The table below lists the work function and density of states near the Fermi level of 7 films with (111) faces, all calculated with revPBE in Quantum ESPRESSO. Structural relaxation was done in a separate step with PBEsol, ahead of these calculations.

| crystal | crystal structure | film | work function (eV) | DOS within 0.2 eV of the Fermi level (states/eV per atom) |
|---|---|---|---|---|
| ZnGaPt6(111) | – | 9 Å, Ga at the surface | 4.93 | 0.84 |
| W(111) | – | 7 Å, W at the surface | 4.14 | 0.92 |
| Ru(111) | fcc | 13.0 Å | 4.83 | 1.27 |
| Al2Ag3(111) | – | 12 Å, Al at the surface | 4.19 | 0.33 |
| Ag(111) | – | 12 Å, Ag at the surface | 4.35 | 0.27 |
| Li5Al9In6(111) | – | 12 Å, In at the surface | 3.72 | 0.39 |
| Ag3Au2(111) | – | 12 Å, Au at the surface | 4.78 | 0.29 |

- Among these crystals, Ru(111) has the highest density of states near the Fermi level, at 1.27 states/eV per atom, while Ag(111) has the lowest density of states near the Fermi level, at 0.27 states/eV per atom.
- There is no clear link between the work function and the density of states near the Fermi level in these results.
- Averaged over the 3 crystals that contain silver, the density of states near the Fermi level is 0.30 states/eV per atom. For the others it is 0.85 states/eV per atom.